Using MACE 0.3.16 with MACE-MPA-0, I calculated the elastic constant C33, density, bulk modulus and longitudinal speed of sound of 9 crystals of three elements, as listed below.

```
crystal         C33 (GPa)  density (g/cm³)  bulk modulus (GPa)  longitudinal speed of sound (km/s)
NbV4N5 (R-3m)      381.00            6.772                 273                               7.728
TaMnP2 (P-3m1)     260.19            8.820                 157                               5.531
HfCo2Cu (P3m1)     206.83           10.737                 114                               3.663
NiCu3Ru (I4mm)     193.39            9.553                 164                               5.078
LiNbO3 (R3c)       186.76            4.391                  94                               5.877
ZnCuO2 (P3m1)      172.09            5.539                 127                               5.326
Al7As3P4 (R3m)     166.00            2.925                  90                               7.004
TiSn3S8 (R-3m)      88.07            3.988                  48                               4.581
NiPO4 (P3_121)      38.60            2.973                  26                               4.061
```

Crystals with a higher elastic constant C33 mostly had a higher density as well. NbV4N5 and HfCo2Cu did not fit this. The elastic constant C33 of NbV4N5 was higher (381.00 GPa against 206.83 GPa), but its density was lower, 6.772 g/cm³ against 10.737 g/cm³.

HfCo2Cu had the highest density in the table (10.737 g/cm³), and Al7As3P4 had the lowest density (2.925 g/cm³). For the 3 crystals that contain copper, the density averaged 8.610 g/cm³, compared with 4.978 g/cm³ for the remaining ones.